Calculations with PBEsol in the unnamed code give the density of states near the Fermi level, change in volume per atom and distance to the site's neighbours for the 7 point defects in crystals that contain oxygen in the table below.

| crystal | crystal structure | defect | DOS within 0.4 eV of the Fermi level (states/eV per atom) | change in volume (%) | mean distance to neighbours (Å) |
|---|---|---|---|---|---|
| RuO2 | Pa-3 | 25% Bi | 0.590 | 13.72 | 2.346 |
| Sr2RuO4 | I4/mmm | 25% Cl | 0.599 | 35.73 | 2.744 |
| ReO3 | P6_322 | 25% Nb, +1.5% biaxial strain in the (0001) plane | 0.247 | 1.82 | 1.972 |
| CaCu2O3 | Pmmn | 16.7% H | 0.227 | -4.15 | 1.625 |
| In2CuO4 | spinel | Zn-doped, cell of 28 atoms | 0.548 | -2.45 | 2.119 |
| BaNb4O6 | P4/mmm | Ca-doped, cell of 44 atoms | 0.270 | -0.55 | 2.884 |
| TiV3O8 | P2/m | 16.7% Sc | 0.351 | 3.90 | 2.065 |

The change in volume per atom ranges from -4.15 % for CaCu2O3 with 16.7% H up to 35.73 % for Sr2RuO4 with 25% Cl. On the whole, the density of states near the Fermi level is higher where the change in volume per atom is larger, although this is a tendency and not a strict rule. ReO3 with 25% Nb and Zn-doped In2CuO4 go against this. Although ReO3 with 25% Nb has the larger change in volume per atom of the two (1.82 % and -2.45 %), its density of states near the Fermi level of 0.247 states/eV per atom is lower than the 0.548 states/eV per atom of Zn-doped In2CuO4.